**Indium-doped crystals: substitution energy, change in volume per atom and distance to the site's neighbours**

The table below lists the substitution energy, change in volume per atom and distance to the site's neighbours of 16 indium-doped crystals, calculated with PBEsol in the unnamed plane-wave code.

| crystal | crystal structure | defect | substitution energy (eV) | change in volume (%) | mean distance to neighbours (Å) |
|---|---|---|---|---|---|
| Sn3PbTe4 | Cmmm | In-doped, cell of 32 atoms | 0.180 | −0.450 | 3.120 |
| SrZrO3 | Pnma | In-doped, cell of 40 atoms | 7.750 | 0.375 | 2.146 |
| CdPb3Te4 | R-3m | In-doped, cell of 32 atoms | 0.176 | 0.490 | 3.096 |
| ZrHf3O8 | P-42m | In-doped, cell of 48 atoms | 7.928 | 0.832 | 2.101 |
| Al | hcp | In-doped, cell of 48 atoms | 0.690 | 1.306 | 2.921 |
| TaMoN2 | P-6 | In-doped, cell of 36 atoms | 2.359 | 1.457 | 2.238 |
| Al3GaP2N2 | P3m1 | In-doped, cell of 32 atoms | 0.560 | 1.779 | 2.205 |
| SiC | zinc blende | In-doped, cell of 54 atoms | 4.466 | 1.800 | 2.119 |
| TiTaSi4 | F222 | In-doped, cell of 36 atoms | 1.834 | 1.873 | 2.752 |
| Si3Ge4 | Imm2 | In-doped, cell of 28 atoms | 0.777 | 2.018 | 2.584 |
| ZnCu2SiSe4 | Pmn2_1 | In-doped, cell of 32 atoms | 1.215 | 2.496 | 2.730 |
| MoSi2 | P6_222 | In-doped, cell of 27 atoms | 2.077 | 2.506 | 2.698 |
| CaNiGe | P4/nmm | In-doped, cell of 24 atoms | 0.830 | 2.546 | 2.615 |
| Mg2ZnO3 | P-3m1 | In-doped, cell of 48 atoms | 4.669 | 2.826 | 2.192 |
| TiPtSi | Pnma | In-doped, cell of 24 atoms | 2.508 | 2.827 | 2.709 |
| HfTi2WO8 | Pmm2 | In-doped, cell of 24 atoms | 3.918 | 4.638 | 2.117 |

At 3.120 Å, the distance to the site's neighbours of In-doped Sn3PbTe4 is the largest in the table, while In-doped ZrHf3O8 has the smallest, 2.101 Å. Crystals with a higher substitution energy mostly have a smaller distance to the site's neighbours. One case against the tendency: In-doped TiTaSi4, with a higher substitution energy than In-doped Al3GaP2N2 (1.834 eV against 0.560 eV), has a distance to the site's neighbours of 2.752 Å, which is larger than the 2.205 Å of In-doped Al3GaP2N2.

Each defect is neutral, and its energy is given for atoms exchanged with the pure elements.